Crystals of space group I4/mcm: computed volume per atom, minimum direct gap and density

The table below lists the volume per atom, minimum direct gap and density of 10 crystals of space group I4/mcm, calculated with vdW-DF-cx in SIESTA 5.4.2. The column with the mean atomic mass is derived from the formula, not from the calculated results.

<table>
<tr><th>crystal</th><th>volume per atom (Å³)</th><th>mean atomic mass (u)</th><th>minimum direct gap (eV)</th><th>density (g/cm³)</th></tr>
<tr><td>CsPbF3</td><td>22.5</td><td>79.4</td><td>3.11</td><td>5.87</td></tr>
<tr><td>AgAuF4</td><td>14.8</td><td>63.5</td><td>0.69</td><td>7.12</td></tr>
<tr><td>AlGaO3</td><td>9.5</td><td>28.9</td><td>0.42</td><td>5.05</td></tr>
<tr><td>LaLuO3</td><td>14.4</td><td>72.4</td><td>2.28</td><td>8.32</td></tr>
<tr><td>AlInO3</td><td>10.1</td><td>38.0</td><td>0.69</td><td>6.24</td></tr>
<tr><td>LaAlO3</td><td>10.9</td><td>42.8</td><td>3.58</td><td>6.49</td></tr>
<tr><td>LuYO3</td><td>13.7</td><td>62.4</td><td>1.95</td><td>7.55</td></tr>
<tr><td>LuScO3</td><td>13.1</td><td>53.6</td><td>0.80</td><td>6.79</td></tr>
<tr><td>YAlO3</td><td>10.1</td><td>32.8</td><td>3.61</td><td>5.37</td></tr>
<tr><td>LuAlO3</td><td>9.9</td><td>50.0</td><td>3.85</td><td>8.36</td></tr>
</table>

The largest volume per atom in the table is found for CsPbF3 (22.5 Å³), and the smallest volume per atom for AlGaO3 (9.5 Å³). A larger volume per atom mostly goes together with a higher mean atomic mass in this table. An exception is found for AlInO3 and LuAlO3: AlInO3 has the larger volume per atom of the two (10.1 Å³ against 9.9 Å³), yet its mean atomic mass is lower (38.0 u against 50.0 u). The 5 crystals that contain aluminium have a mean volume per atom of 10.1 Å³. For the remaining crystals it is 15.7 Å³.